**Crystals of the Cu3Au type that contain ruthenium: elastic constant C11, Young's modulus, lattice parameter a and maximum zone-centre phonon frequency without LO shift**

The table lists elastic constant C11, Young's modulus, lattice parameter a and maximum zone-centre phonon frequency without LO shift for 6 crystals of the Cu3Au type that contain ruthenium, calculated with PET-OMat-S in UPET 0.3.1.

| crystal | C11 (GPa) | Young's modulus (GPa) | a (Å) | max. phonon at Γ, no LO shift (cm⁻¹) |
|---|---|---|---|---|
| Ru3Ge | 251.95 | 69 | 3.84 | 209.64 |
| PdRu3 | 419.07 | 390 | 3.83 | 200.37 |
| AgRu3 | 326.68 | 260 | 3.88 | 214.71 |
| VRu3 | 356.65 | 315 | 3.80 | 177.04 |
| Ni3Ru | 273.08 | 227 | 3.60 | 246.69 |
| TaRu3 | 354.16 | 298 | 3.90 | 188.46 |

For every pair of crystals in the table, the one with the larger value of Young's modulus also has the larger value of elastic constant C11. PdRu3 has the highest Young's modulus, at 390 GPa. Ru3Ge has the lowest, at 69 GPa.